## Computed values of minimum optical phonon frequency and elastic constant C33 for crystals of space group P-6m2

This table holds calculated minimum optical phonon frequency and elastic constant C33 for 16 crystals of space group P-6m2. I ran the calculations in MACE at the MACE-MPA-0 level.

```
crystal	min. optical phonon at Γ (cm⁻¹)	C33 (GPa)
RuMo3N4	39	772
La2CuP2Se	31	113
Nb4CrN5	68	696
NbMo3N4	96	838
Pt4GePb	-61	187
GaCuO2	92	201
GaInNi2Cu2	-55	254
Al5Ni4Cu	61	296
Sc2InCuO4	36	359
In3ICl2	-44	31
VCrMo2N4	106	728
ZnAl2SnO6	-95	65
TiNb2N3	140	720
Fe3W3Sn2	26	213
YAlN2	-383	255
Pd4GeSn	-48	175
```

As a rule, the elastic constant C33 and the minimum optical phonon frequency rise together in this table, though not in every case. The tendency does not hold for YAlN2 and La2CuP2Se. The elastic constant C33 of YAlN2 is higher (255 GPa against 113 GPa), but its minimum optical phonon frequency (−383 cm⁻¹) is lower than that of La2CuP2Se (31 cm⁻¹). I would point to GaInNi2Cu2 and YAlN2, whose elastic constant C33 is 254 GPa and 255 GPa, nearly the same, while the minimum optical phonon frequency is −55 cm⁻¹ for GaInNi2Cu2 and −383 cm⁻¹ for YAlN2. I split the table into the 3 crystals that contain aluminium and the others. The mean minimum optical phonon frequency is −139 cm⁻¹ for the first group and 33 cm⁻¹ for the second.

In the phonon table, negative frequencies stand for imaginary ones. An imaginary frequency means that the structure is not stable in this form.